# The maximum shift of a host atom, defect formation energy and outward shift of the neighbours of point defects in crystals that contain indium

Calculations with PET-OMAD-S+D3(BJ) in UPET 0.3.1 supplied the maximum shift of a host atom, defect formation energy and outward shift of the neighbours for the 8 point defects in crystals that contain indium listed here.

<table>
<tr><th>crystal</th><th>crystal structure</th><th>defect</th><th>max. shift of a host atom (Å)</th><th>defect formation energy (eV)</th><th>mean outward shift of neighbours (Å)</th></tr>
<tr><td>GaInS2</td><td>P-3m1</td><td>S-on-Ga antisite, +0.75% biaxial strain in the (0001) plane, cell of 32 atoms</td><td>0.6</td><td>1.8</td><td>0.135</td></tr>
<tr><td>In4TeSeS2</td><td>P3m1</td><td>Te vacancy, −1.5% biaxial strain in the (0001) plane, cell of 31 atoms</td><td>0.4</td><td>1.2</td><td>−0.420</td></tr>
<tr><td>In2AsP</td><td>Pm</td><td>In-on-P antisite (site 3 of 3), cell of 24 atoms</td><td>0.3</td><td>2.3</td><td>0.166</td></tr>
<tr><td>InAlSb2</td><td>I-42d</td><td>Al-on-Sb antisite, cell of 32 atoms</td><td>0.2</td><td>2.2</td><td>−0.124</td></tr>
<tr><td>AlGaInP3</td><td>Imm2</td><td>P vacancy (next to 2 Al and 2 Ga), cell of 29 atoms</td><td>0.2</td><td>3.5</td><td>−0.215</td></tr>
<tr><td>GaInN2</td><td>R3m</td><td>In-on-Ga antisite, cell of 28 atoms</td><td>0.2</td><td>0.9</td><td>0.163</td></tr>
<tr><td>InAgSe2</td><td>I-42d</td><td>In-on-Ag antisite, cell of 32 atoms</td><td>0.2</td><td>0.4</td><td>0.068</td></tr>
<tr><td>ScInN2</td><td>R-3m</td><td>N vacancy (next to 3 In and 3 Sc), cell of 31 atoms</td><td>0.1</td><td>2.6</td><td>0.017</td></tr>
</table>

Within this set, defect formation energy and outward shift of the neighbours vary without an evident link. The spread in outward shift of the neighbours is bounded by the Te vacancy in In4TeSeS2, at −0.420 Å, and the In-on-P antisite in In2AsP, at 0.166 Å.

Each defect is neutral, and its energy is calculated for atoms exchanged with the pure elements.